# Table of mean nearest-neighbour distance and density for crystals of space group R-3m that contain tellurium

Calculations with PBE+D4 in CP2K gave the mean nearest-neighbour distance and density of the 6 crystals of space group R-3m that contain tellurium shown below. Mean atomic masses are taken from the formulas, not from the calculations.

| crystal | mean atomic mass (u) | mean nearest-neighbour distance (Å) | density (g/cm³) |
|---|---|---|---|
| As2Te2Se | 96.8 | 2.814 | 6.222 |
| Sb2TeSe2 | 105.8 | 2.898 | 6.251 |
| In2Te3 | 122.5 | 2.957 | 6.722 |
| Sb2Te2Se | 115.5 | 3.001 | 6.360 |
| Bi2Te2Se | 150.4 | 3.060 | 7.842 |
| Bi8Te9 | 165.9 | 3.117 | 8.066 |

The mean nearest-neighbour distance ranges from 2.814 Å for As2Te2Se to 3.117 Å for Bi8Te9. The mean nearest-neighbour distance and the mean atomic mass broadly increase together across the table. An exception is Sb2Te2Se. With a larger mean nearest-neighbour distance than In2Te3 (3.001 Å and 2.957 Å), it has the lower mean atomic mass (115.5 u and 122.5 u). The series As2Te2Se 2.814 Å, Sb2Te2Se 3.001 Å, Bi2Te2Se 3.060 Å shows a steady rise in mean nearest-neighbour distance down the group.